Comparing formation energy, band gap, mean nearest-neighbour distance and effective electron mass among crystals that contain aluminium

The table summarizes PBEsol results from VASP 6.6.1 for the formation energy, band gap, mean nearest-neighbour distance and effective electron mass of 8 crystals that contain aluminium.

```
crystal	structure	formation energy (eV/atom)	band gap (eV)	mean nearest-neighbour distance (Å)	electron mass (mₑ)
Al3SbAs2	C222	-0.301	0.8	2.50	0.2
Al8SbAs6P	Pmm2	-0.393	0.9	2.45	0.2
Al5Ga3In2N10	Pm	-0.643	1.3	2.09	0.3
LaYAl2O6	I-42m	-3.432	3.6	1.99	0.6
ScZnAlO4	Imma	-2.822	3.3	1.96	0.4
Al5GaPN5	Cm	-1.075	1.5	1.93	0.4
ZnAlGaO4	R3m	-2.135	1.9	1.93	0.3
Sc3Al3B2N8	Pm	-1.251	1.9	1.78	0.5
```

Looking down the table, the crystals with a larger effective electron mass mostly show a larger band gap as well. Not every crystal follows this pattern. Compare Al5GaPN5 and ZnAlGaO4, whose effective electron mass values are 0.4 mₑ and 0.3 mₑ, respectively. Although the effective electron mass of Al5GaPN5 is larger, its band gap (1.5 eV) is smaller than that of ZnAlGaO4 (1.9 eV).

With PBEsol, calculated band gaps tend to be smaller than those found by measurement. As with any such study, the calculations do not show which of these crystals can be made, and some of them have only ever existed on paper.